# The net spin moment per atom, density of states near the Fermi level and work function of films that contain manganese compared

In the table that follows, each of 12 films that contain manganese is listed with its net spin moment per atom, density of states near the Fermi level and work function, as calculated in SIESTA 5.4.2 with PBE. We start from structures that had already been relaxed with PBEsol.

| crystal | crystal structure | film | net moment per atom (μB) | DOS within 0.2 eV of the Fermi level (states/eV per atom) | work function (eV) |
|---|---|---|---|---|---|
| MgMnGe(001) | P4/nmm | 19.3 Å | 0.7 | 0.57 | 3.03 |
| CaMn2P2(11-20) | P-3m1 | 5.6 Å | 0.9 | 0.61 | 3.09 |
| LiMnAs(100) | P4/nmm | 3.8 Å | 1.1 | 0.63 | 3.18 |
| MnCoSi(001) | Pnma | 10.2 Å | 1.2 | 0.77 | 3.93 |
| Mn2ZnAl(110) | P4/mmm | 3.8 Å | 1.7 | 0.96 | 4.09 |
| MnNi2Sn(110) | Heusler | 8.4 Å | 1.1 | 0.62 | 4.16 |
| Mn2AuIr(110) | P4/mmm | 7.9 Å | 2.0 | 0.99 | 4.30 |
| MnAl2ReSn2(001) | P-4m2 | 18.3 Å | 0.5 | 0.37 | 4.33 |
| MnZn(110) | CsCl type | 8.3 Å | 1.6 | 0.87 | 4.37 |
| MnSe(001) | rock salt | 5.2 Å | 2.3 | 0.39 | 4.38 |
| Mn2CoNi(110) | P4/mmm | 6.1 Å | 2.1 | 1.08 | 4.41 |
| MnFe2Ni3(110) | Pmmm | 8.1 Å | 1.8 | 0.81 | 4.62 |

The net spin moment per atom ranges from 0.5 μB for MnAl2ReSn2(001) up to 2.3 μB for MnSe(001). If we order the crystals by work function, the net spin moment per atom mostly increases along the list, so a larger work function tends to come with a larger net spin moment per atom. A case that runs against it is MnAl2ReSn2(001), whose work function of 4.33 eV exceeds the 3.93 eV of MnCoSi(001), while its net spin moment per atom of 0.5 μB is smaller than the value for MnCoSi(001), 1.2 μB. Likewise, MnZn(110) has a larger work function than Mn2AuIr(110) (4.37 eV versus 4.30 eV), but its net spin moment per atom is smaller, with 1.6 μB for MnZn(110) compared with 2.0 μB for Mn2AuIr(110). Although the work function of Mn2AuIr(110) (4.30 eV) is close to that of MnAl2ReSn2(001) (4.33 eV), the two crystals differ clearly in net spin moment per atom, with 2.0 μB and 0.5 μB.